Table of maximum atomic spin moment and maximum gap near the Fermi level for point defects in crystals that contain gallium

Entries: 8 point defects in crystals that contain gallium. For each, maximum atomic spin moment and maximum gap near the Fermi level as calculated with r2SCAN+rVV10 (unnamed code). Relaxation was done separately, with r2SCAN.

```
crystal,crystal structure,defect,max. spin moment of an atom (μB),max. gap near the Fermi level (eV)
GaInP2,Pmn2_1,"Fe-doped, cell of 32 atoms",3.470,0.504
Ga2O3,C2/m,"Ga vacancy (4-fold site), cell of 29 atoms",0.770,1.746
Sc3AlGa2N6,Cm,"Ga vacancy (site 2 of 2), cell of 35 atoms",0.608,1.664
Ga2Se3,Cc,"Cd-doped, cell of 50 atoms",0.251,1.431
Ga4GeO8,C2/m,"Cd-doped, cell of 26 atoms",0.234,2.150
AlGaB4N6,Cm,"Sn-doped, cell of 72 atoms",0.194,2.865
GaInCu2O4,Pmma,"Hg-doped, cell of 32 atoms",0.115,0.458
Ga3InN4,P6_3mc,"Ga interstitial, cell of 49 atoms",0.101,1.318
```

Range of maximum gap near the Fermi level: from 0.458 eV for Hg-doped GaInCu2O4 to 2.865 eV for Sn-doped AlGaB4N6. Maximum gap near the Fermi level versus maximum atomic spin moment: no discernible pattern. 3 crystals contain indium. Their mean maximum gap near the Fermi level is 0.760 eV, against 1.971 eV for the rest.